We take 14 crystals that contain strontium and compare their transverse speed of sound, Poisson's ratio and longitudinal speed of sound, calculated with rigid-ion Morse using LAMMPS 22 Jul 2025. No calculation is needed for the mean atomic mass, since the formula fixes it. Calculations like these do not tell us whether all of these crystals can actually be made. Some of them exist only on paper.

| crystal | mean atomic mass (u) | transverse speed of sound (km/s) | Poisson's ratio | longitudinal speed of sound (km/s) |
|---|---|---|---|---|
| SrZrO3 (cubic perovskite) | 45.4 | 4.390 | 0.266 | 7.77 |
| Sr4ZrTi3O12 (Im-3m) | 38.9 | 4.342 | 0.263 | 7.66 |
| Sr2ZrTiO6 (P4/mbm) | 41.0 | 4.330 | 0.252 | 7.51 |
| Sr2ZrTiO6 (P4/m) | 41.0 | 4.301 | 0.253 | 7.47 |
| Ba2SrCaTi4O12 (I4/mmm) | 39.3 | 4.080 | 0.275 | 7.32 |
| BaSrTi2O6 (P4/mmm) | 41.7 | 4.038 | 0.268 | 7.18 |
| BaSrZrSnO6 (P4mm) | 53.1 | 3.960 | 0.256 | 6.92 |
| BaSrZrSnO6 (P4_2/mmc) | 53.1 | 3.954 | 0.256 | 6.90 |
| SrNiSi2O6 (C2/c) | 29.8 | 3.777 | 0.272 | 6.75 |
| BaSrTiSnO6 (P4_2/mmc) | 48.8 | 3.793 | 0.265 | 6.71 |
| BaSrZn2O4 (Amm2) | 52.5 | 2.561 | 0.313 | 4.91 |
| Ba3SrCa2O6 (P-62m) | 56.3 | 2.497 | 0.298 | 4.66 |
| BaSrO2 (P-6m2) | 64.2 | 2.344 | 0.290 | 4.31 |
| SrO (P6_3/mmc) | 51.8 | 1.822 | 0.389 | 4.28 |

The highest Poisson's ratio belongs to SrO, at 0.389, and the lowest Poisson's ratio to Sr2ZrTiO6 (P4/mbm), at 0.252. Crystals with a higher transverse speed of sound tend to have a lower Poisson's ratio, though not in every case. Ba2SrCaTi4O12 breaks this: its transverse speed of sound is higher than that of BaSrTiSnO6, 4.080 km/s against 3.793 km/s, yet its Poisson's ratio is higher, 0.275 against 0.265. Averaged over the 6 crystals that contain zirconium, the Poisson's ratio is 0.258, against 0.296 for the rest.